## Effective hole mass and band gap, computed for crystals that contain lead

Unnamed-code calculations with r2SCAN+rVV10 supplied the effective hole mass and band gap of the 6 crystals that contain lead tabulated below. The crystal structures had been relaxed with rVV10 before these calculations. Being fixed by the formula, the mean atomic mass is listed for reference and was not calculated.

| crystal | hole mass (mₑ) | mean atomic mass (u) | band gap (eV) |
|---|---|---|---|
| GePbO2 (P4/nmm) | 1.53 | 78 | 1.5 |
| Ge5Sn2PbTe2Se6 (Cm) | 0.54 | 96 | 0.9 |
| Ge3Sn2Pb3Te2Se6 (Cm) | 0.46 | 113 | 1.0 |
| GeSn2Pb5Te2Se6 (Cm) | 0.41 | 130 | 1.0 |
| Pb2SeS (Amm2) | 0.24 | 131 | 1.1 |
| Pb4Te2SeS (Pm) | 0.18 | 149 | 0.8 |

In this table, effective hole masses and mean atomic masses put the crystals in opposite orders throughout. In this set the effective hole mass is largest for GePbO2 (1.53 mₑ) and smallest for Pb4Te2SeS (0.18 mₑ).